## Surface energy and mean nearest-neighbour distance for a set of films that contain iridium

The table lists the surface energy and mean nearest-neighbour distance of 13 films that contain iridium, calculated with MACE-MPA-0 in MACE.

```
crystal            crystal structure    film  surface energy (J/m²)  mean nearest-neighbour distance (Å)
IrSn2(111)                  fluorite   3.7 Å                   0.76                               2.7674
Zr2AuIrSn2(11-20)                R3m  11.3 Å                   1.35                               2.7235
BaIrGe(100)                   P4/nmm   6.3 Å                   0.65                               2.7006
Rh2Ir(11-20)               CdI2 type   4.1 Å                   2.51                               2.6016
IrMo(11-20)                  WC type   8.3 Å                   3.00                               2.5965
Mn3Ir(0001)                 P6_3/mmc   6.1 Å                   2.28                               2.5577
CoIrRu(100)                     Imm2   5.4 Å                   2.61                               2.5209
Al3PtIr(11-20)                  P3m1   4.2 Å                   1.43                               2.4982
Co6Ir(100)                      C2/m  12.4 Å                   2.32                               2.4565
PtIrSiGe(010)                 Pmc2_1  18.2 Å                   1.75                               2.4339
NiIrGe2(100)                  Pmn2_1   3.6 Å                   1.03                               2.4259
NiIrSi2(110)                    Pmm2   4.5 Å                   1.10                               2.3496
IrSnO4(110)                   I4_1md   6.9 Å                   1.23                               1.9862
```

At 3.00 J/m², the surface energy of IrMo(11-20) is the highest in the table. At 0.65 J/m², that of BaIrGe(100) is the lowest. Here the mean nearest-neighbour distance says little about the surface energy. The mean nearest-neighbour distance hardly differs between CoIrRu(100) (2.5209 Å) and Al3PtIr(11-20) (2.4982 Å), while the surface energy does (2.61 J/m² against 1.43 J/m²).